The table lists the band gap, lattice parameter a and bulk modulus of 8 crystals of space group R-3m, calculated with r2SCAN+D4 in VASP. The mean atomic mass does not come from the calculations. It follows from the formula.

```
crystal	mean atomic mass (u)	band gap (eV)	a (Å)	bulk modulus (GPa)
GaS	50.9	2.061	3.59	36.76
MgCl2	31.7	6.474	3.62	22.08
In2AsP	83.9	0.000	3.92	80.64
Bi2Se3	131.0	0.665	4.14	32.21
MgI2	92.7	3.897	4.16	15.92
Sb	121.8	0.000	4.34	64.17
Bi2Te3	160.2	0.737	4.40	27.71
K4SeS	44.6	2.599	5.32	19.46
```

Crystals with a larger band gap mostly have a lower bulk modulus. GaS breaks the pattern relative to Bi2Se3. Its band gap is larger (2.061 eV against 0.665 eV), and still its bulk modulus is higher (36.76 GPa against 32.21 GPa). MgI2 shows the lowest bulk modulus, 15.92 GPa, and In2AsP the highest, 80.64 GPa.